# Densities in a set of crystals that contain zirconium

This table presents the densities of 9 crystals that contain zirconium. The values were computed with PBE+U using VASP. The mean atomic mass given in the table is derived from the composition rather than from the calculations.

```
crystal,structure,mean atomic mass (u),density (g/cm³)
ZrHfO4,I-4m2,56,6.43
ZrZnO3,R3c,41,5.76
SrCaZr2O6,P4/mmm,41,4.70
ZrO2,P4_2/nmc,41,5.91
ZrTiSn2O6,Fm-3m,47,5.82
ZrTiPb2O6,P4/mmm,65,7.87
SrZr2SnO6,P4/mmm,48,5.54
NaLaZr2O6,P4/mmm,44,5.17
BaZr2SnO6,P4/mmm,53,5.97
```

The density is highest for ZrTiPb2O6, with 7.87 g/cm³, and lowest for SrCaZr2O6, with 4.70 g/cm³. A higher mean atomic mass is usually accompanied by a higher density in this table. An exception is SrZr2SnO6 compared with ZrO2. Its mean atomic mass is higher: 48 u versus 41 u. Its density is lower: 5.54 g/cm³ versus 5.91 g/cm³. The lower density of SrZr2SnO6 compared with ZrO2, despite its heavier atoms, follows from the volume per atom, which is 14.54 Å³ for SrZr2SnO6 and 11.55 Å³ for ZrO2.